### Computed band gap, volume per atom and lattice parameter c in crystals of space group Cmmm

For 11 crystals of space group Cmmm, the band gap, volume per atom and lattice parameter c were calculated with LDA+U, using SIESTA. The values are collected below. The mean atomic mass is not a calculated result. It follows directly from the formula.

\begin{tabular}{lrrrr}
\hline
crystal & band gap (eV) & volume per atom (Å³) & mean atomic mass (u) & c (Å) \\
\hline
Ba3ZrHf2O9 & 3.310 & 14.12 & 66.95 & 4.132 \\
Ba3ZrSn2O9 & 2.097 & 14.04 & 58.98 & 4.140 \\
Ba3Ti2SnO9 & 2.650 & 12.95 & 51.36 & 4.024 \\
Ti2SnPb3O9 & 2.616 & 12.50 & 65.34 & 3.980 \\
Sr3Ti2SnO9 & 2.796 & 12.23 & 41.42 & 3.948 \\
MnPbO4 & 0.000 & 11.52 & 54.36 & 3.160 \\
HfGeO4 & 1.409 & 10.81 & 52.52 & 3.041 \\
GeSnO4 & 0.651 & 10.78 & 42.56 & 3.082 \\
SnSiO4 & 1.977 & 9.85 & 35.13 & 2.966 \\
TiSiO4 & 1.278 & 9.02 & 23.32 & 2.802 \\
SiGeO4 & 2.934 & 8.51 & 27.45 & 2.790 \\
\hline
\end{tabular}

Crystals with a larger lattice parameter c mostly have a larger volume per atom as well, though not in every case. Ba3ZrSn2O9 and Ba3ZrHf2O9 go the other way. Although the lattice parameter c of Ba3ZrSn2O9 is larger (4.140 Å versus 4.132 Å), its volume per atom of 14.04 Å³ is smaller than the 14.12 Å³ found for Ba3ZrHf2O9.